Volume per atom and density of crystals that contain indium

For 9 crystals that contain indium we have calculated the volume per atom and density with PBE, and the runs were done in GPAW. The results are tabulated below. No calculation was needed for the mean atomic mass, which is fixed by the formula.

```
crystal,structure,volume per atom (Å³),mean atomic mass (u),density (g/cm³)
InAgSeS,I2_12_12_1,26.89,83.43,5.15
ScIn3,Cu3Au type,23.20,97.35,6.97
In5CuO8,F-43m,13.80,54.69,6.58
InAlN2,Pmc2_1,13.09,42.45,5.38
ZrIn2PbO6,R32,13.96,62.41,7.43
ScAlIn2,P4/mmm,21.06,75.39,5.94
ScAl2In,P4/mmm,19.10,53.44,4.65
GaInBSb3,Cm,27.32,93.44,5.68
LuInCuAu,F-43m,19.38,137.58,11.79
```

- The volume per atom is largest for GaInBSb3 (27.32 Å³) and smallest for InAlN2 (13.09 Å³).
- Where the volume per atom is larger, the mean atomic mass is mostly higher as well, though not in every case.
- Compare InAgSeS and LuInCuAu. Although InAgSeS has the larger volume per atom (26.89 Å³, with 19.38 Å³ for LuInCuAu), its mean atomic mass is lower, at 83.43 u against 137.58 u.
- With a volume per atom of 19.10 Å³, ScAl2In is very near LuInCuAu at 19.38 Å³. The mean atomic mass is another matter: 53.44 u against 137.58 u.